Formation energy and band gap of crystals of space group Cmc2_1 that contain carbon from calculation

Calculations with VASP at the r2SCAN level yielded the formation energy and band gap reported below for 6 crystals of space group Cmc2_1 that contain carbon. The mean atomic mass given in the table follows from the composition alone and does not depend on the calculations.

| crystal | formation energy (eV/atom) | mean atomic mass (u) | band gap (eV) |
|---|---|---|---|
| Al4CO4 | -2.57 | 20 | 4.4 |
| Ga4CO4 | -1.54 | 39 | 3.2 |
| In4CO4 | -1.10 | 59 | 1.5 |
| Si3GeC2 | 0.03 | 30 | 1.4 |
| Si3Ge2C | 0.08 | 40 | 1.1 |
| Ta2CN | -0.84 | 97 | 0.0 |

The band gap is largest for Al4CO4 (4.4 eV) and smallest for Ta2CN (0.0 eV). The band gap tends to decrease as the formation energy increases, so that crystals whose formation energy is higher mostly show a smaller band gap. For Si3GeC2 and Ta2CN the tendency does not hold. With 0.03 eV/atom, the formation energy of Si3GeC2 is higher than the -0.84 eV/atom of Ta2CN, yet its band gap, 1.4 eV, is larger than 0.0 eV.